Crystals with the Heusler structure: calculated lattice parameter a and density of states near the Fermi level

All entries in the table below, the lattice parameter a and density of states near the Fermi level of 13 crystals with the Heusler structure, are results of calculations with rSCAN performed in GPAW.

```
crystal  a (Å)  DOS within 0.2 eV of the Fermi level (states/eV per atom)
LiPd2Si  5.922                                                       0.40
LiGa2Rh  6.009                                                       0.35
LiPd2Ge  6.030                                                       0.42
NbAlRu2  6.152                                                       0.04
CuRh2Sn  6.171                                                       0.37
NbMnRu2  6.179                                                       0.67
NbIrRu2  6.206                                                       1.90
RuWMo2   6.252                                                       1.25
HfInCu2  6.350                                                       0.30
ScInCu2  6.363                                                       0.34
NbWMo2   6.367                                                       0.45
TaWMo2   6.369                                                       0.43
LiPd2Pb  6.441                                                       0.40
```

No clear connection between the density of states near the Fermi level and the lattice parameter a emerges from these data. The lattice parameter a spans a range from 5.922 Å for LiPd2Si to 6.441 Å for LiPd2Pb. A useful split is between the 4 crystals that contain lithium and the others. The mean lattice parameter a is 6.101 Å for the former and 6.268 Å for the latter.